**Results for crystals of space group R-3m: minimum direct gaps**

This table collects calculated values of minimum direct gaps for 14 crystals of space group R-3m. The calculations used LDA as implemented in SIESTA 5.4.2. The crystal structures had been relaxed beforehand with a different method, PBE. The mean atomic mass is not a result of the calculations. It follows directly from the formula.

\begin{tabular}{lrr}
\hline
crystal & minimum direct gap (eV) & mean atomic mass (u) \\
\hline
Pb2SeS & 0.42 & 131.36 \\
Y3InN4 & 1.42 & 54.70 \\
Y3GaN4 & 1.32 & 49.06 \\
BaCaCl2F2 & 3.03 & 47.72 \\
Y3Ga2N5 & 0.80 & 47.62 \\
Y3AlN4 & 1.12 & 43.72 \\
Y2Sc2Al3N7 & 1.21 & 31.91 \\
Al3Ga2N5 & 2.41 & 29.04 \\
ScAlN2 & 1.46 & 24.99 \\
Mg6ZnO7 & 3.38 & 23.09 \\
MgAl2N2 & 1.76 & 21.26 \\
Al4C3 & 1.98 & 20.57 \\
CaCN2 & 4.22 & 20.03 \\
Li7AgO4 & 2.56 & 18.37 \\
\hline
\end{tabular}

Crystals with a larger minimum direct gap tend to have a lower mean atomic mass. Compare BaCaCl2F2 with ScAlN2. The minimum direct gap is 3.03 eV for BaCaCl2F2 and 1.46 eV for ScAlN2. The mean atomic mass, however, is 47.72 u for BaCaCl2F2 and 24.99 u for ScAlN2, so it is higher for BaCaCl2F2. At 4.22 eV, the minimum direct gap of CaCN2 is the largest in the table. At the other end stands Pb2SeS, with 0.42 eV. The series Y3AlN4 1.12 eV, Y3GaN4 1.32 eV, Y3InN4 1.42 eV replaces one element by its heavier homologues. Each replacement raises the minimum direct gap. For the 5 crystals that contain yttrium, the mean minimum direct gap is 1.17 eV. It is 2.36 eV for all other crystals.